Each of the 10 point defects in crystals that contain zirconium below is given with its density of states near the Fermi level, maximum shift of a host atom and outward shift of the neighbours. These were calculated with r2SCAN in the unnamed code.

```
crystal	crystal structure	defect	DOS within 0.4 eV of the Fermi level (states/eV per atom)	max. shift of a host atom (Å)	mean outward shift of neighbours (Å)
ZrHfNbN3	Imm2	Zr vacancy, cell of 29 atoms	0.304	0.177	0.07
Zr3Hf2N5	C2/m	Hf vacancy, cell of 29 atoms	0.236	0.144	0.13
ZrMo2	I4_1/amd	Zr vacancy, −0.8% biaxial strain in the (001) plane, cell of 23 atoms	0.814	0.023	-0.01
Zr2PtIr3Si4	P-4m2	Pt-on-Ir antisite (5-fold site), cell of 30 atoms	0.347	0.050	0.02
Zr4C3N	Pm-3m	C-on-N antisite, cell of 32 atoms	0.184	0.010	-0.01
ZrHf2Ti2N5	C2/m	N vacancy (next to 3 Hf, 2 Ti and 1 Zr), cell of 29 atoms	0.405	0.130	0.06
Zr5S8	R-3m	S vacancy (3-fold site), cell of 25 atoms	0.453	0.041	0.00
Zr3CN	R-3	C-on-N antisite, cell of 30 atoms	0.587	0.028	0.02
Zr3HfN4	C2/m	Hf vacancy, cell of 31 atoms	0.260	0.172	0.13
ZrCo2Si2	I4/mmm	Co-on-Si antisite, cell of 25 atoms	0.552	0.064	-0.03
```

Crystals with a larger maximum shift of a host atom mostly have a larger outward shift of the neighbours too. Not every pair fits. For the Co-on-Si antisite in ZrCo2Si2 the maximum shift of a host atom is 0.064 Å, for the C-on-N antisite in Zr3CN it is 0.028 Å, so the Co-on-Si antisite in ZrCo2Si2 has the larger maximum shift of a host atom. Its outward shift of the neighbours, -0.03 Å, is still smaller than that of the C-on-N antisite in Zr3CN, 0.02 Å. Crystals that contain hafnium, 4 of them, have a mean outward shift of the neighbours of 0.10 Å. The remaining ones have a mean of 0.00 Å.